**Films that contain silver: density of states near the Fermi level and work function**

The table lists density of states near the Fermi level and work function for 8 films that contain silver, all calculated with PBEsol in PySCF 2.15.1. The crystal structures were relaxed beforehand with another method, PBE.

\begin{tabular}{lrrrr}
\hline
crystal & crystal structure & film & DOS within 0.2 eV of the Fermi level (states/eV per atom) & work function (eV) \\
\hline
InAgSn(11-20) & P3m1 & 5.1 Å & 0.52 & 4.2 \\
CdAg2(001) & Immm & 18.0 Å & 0.31 & 4.2 \\
LiAg2(0001) & P-3m1 & 6.8 Å & 0.31 & 4.3 \\
InAgAu3(11-20) & P3m1 & 6.9 Å & 0.40 & 4.7 \\
Ag5Te2Se3(110) & – & 10 Å, Te at the surface & 0.84 & 5.3 \\
AgSe(110) & – & 10 Å, Se at the surface & 0.91 & 5.9 \\
Ag5Se3Br2(110) & – & 10 Å, Br at the surface & 0.76 & 5.9 \\
Ag5Se3S2(110) & – & 10 Å, S at the surface & 0.95 & 6.0 \\
\hline
\end{tabular}

On average, the work function is 5.8 eV for the 4 crystals that contain selenium and 4.3 eV for the others. In most cases, the work function is larger where the density of states near the Fermi level is higher. Compare InAgSn(11-20) with LiAg2(0001): InAgSn(11-20) has the higher density of states near the Fermi level, 0.52 states/eV per atom against 0.31 states/eV per atom, and still its work function (4.2 eV) is smaller than that of LiAg2(0001) (4.3 eV).